Below are the Fermi velocity, density of states near the Fermi level, maximum atomic spin moment and degree of spin polarisation near the Fermi level of 8 crystals of space group P4/mmm. They were calculated, not measured. The method was LDA, and the program was Quantum ESPRESSO 7.5. The geometries come from a prior relaxation with PBE.

```
crystal  mean Fermi velocity (×10⁵ m/s)  DOS within 0.2 eV of the Fermi level (states/eV per atom)  max. spin moment of an atom (μB)  degree of spin polarisation (%)
MnGa                              4.849                                                        0.5                             2.462                             29.4
MnFeNi2                           3.077                                                        0.9                             3.093                             31.8
FeNiIr2                           3.018                                                        1.3                             2.509                             11.6
TiCrN2                            4.127                                                        0.5                             2.005                             19.0
Mn2CoPd                           3.444                                                        0.5                             3.366                             44.2
MnFeCo2                           2.729                                                        0.6                             2.856                             54.7
MnAl2Ni                           4.029                                                        0.5                             2.088                             25.5
Al2CoCu                           4.456                                                        0.5                             0.196                              2.4
```

The maximum atomic spin moment ranges from 0.196 μB for Al2CoCu to 3.366 μB for Mn2CoPd. Where the maximum atomic spin moment is larger, the degree of spin polarisation near the Fermi level is mostly higher too.

Compare FeNiIr2 with MnAl2Ni. FeNiIr2 has the larger maximum atomic spin moment of the two, 2.509 μB against 2.088 μB. Its degree of spin polarisation near the Fermi level is still lower, 11.6 % against 25.5 %. This pair is an exception. Split the table into the 5 crystals that contain manganese and the others. The mean maximum atomic spin moment is 2.773 μB in the first group. It is 1.570 μB in the second.